## Table of formation energy, longitudinal speed of sound and Debye temperature for crystals that contain tellurium

Each of the 14 crystals that contain tellurium in this table comes with its formation energy, longitudinal speed of sound and Debye temperature, as calculated with PBE in VASP 6.6.1.

```
crystal     structure  formation energy (eV/atom)  longitudinal speed of sound (km/s)  elastic Debye temperature (K)
CsKTe3         Cmc2_1                     -0.7219                                2.13                            113
Sb4Te3Se3        C2/m                     -0.1826                                2.35                            147
Si2Te3S            C2                     -0.1698                                2.73                            171
Cs2Na2TeS      P2_1/m                     -1.0342                                2.75                            152
MgHg2Te2Se       P3m1                     -0.4272                                2.92                            147
CdPbTe2          R-3m                     -0.3410                                2.97                            161
SnPb3Te4       P4/mmm                     -0.3789                                3.11                            184
EuTe        rock salt                     -1.6940                                3.14                            190
LiInTeO          Pmm2                     -0.9479                                3.24                            191
MgCd2Te2Se       P3m1                     -0.6751                                3.39                            176
Cd4TeSe2S        P3m1                     -0.5600                                3.44                            175
MgSnTe2        P4/mmm                     -0.5133                                3.74                            230
Sn2TeS         P4/mmm                     -0.2572                                3.80                            235
Zn4Te3Se          R3m                     -0.5069                                3.80                            229
```

Split the table in two. The 3 crystals that contain tin average 3.55 km/s in longitudinal speed of sound, the others 2.99 km/s. A higher Debye temperature mostly comes with a higher longitudinal speed of sound. The trend does not hold for EuTe and Cd4TeSe2S. With 190 K against 175 K, EuTe is the one whose Debye temperature is higher, but its longitudinal speed of sound is lower (3.14 km/s against 3.44 km/s). The comparison of Si2Te3S with MgHg2Te2Se also goes against the trend. The Debye temperature of Si2Te3S is higher (171 K versus 147 K), while its longitudinal speed of sound (2.73 km/s) is lower than that of MgHg2Te2Se (2.92 km/s).